Computed band gap, electron affinity and ionisation energy for a set of single layers

The table lists the band gap, electron affinity and ionisation energy of 8 single layers, calculated with r2SCAN in VASP. Structural relaxation had been carried out beforehand with r2SCAN+D3(BJ), and those structures were used without change.

```
crystal    band gap (eV)  electron affinity (eV)  ionisation energy (eV)
TiCl3                0.6                   5.053                     5.7
TiZnAs2S8            0.7                   5.510                     6.2
HfS3                 1.5                   4.737                     6.2
PtSe2                1.6                   4.359                     5.9
ZrNCl                2.2                   4.714                     6.9
SnH4N2F2             4.3                   1.956                     6.3
ScAlCl6              4.4                   4.013                     8.4
AlClO                7.0                   1.261                     8.2
```

With 8.4 eV, ScAlCl6 showed the highest ionisation energy of all entries. At the other end, the ionisation energy of TiCl3 was 5.7 eV. The ionisation energy tended to be higher where the band gap was larger, with some exceptions.

For PtSe2 and TiZnAs2S8, the relation was reversed: PtSe2 had the larger band gap (1.6 eV, compared with 0.7 eV), yet its ionisation energy (5.9 eV) was lower than that of TiZnAs2S8 (6.2 eV). A mean ionisation energy of 7.3 eV was found for the 4 crystals that contain chlorine, against 6.2 eV for the others.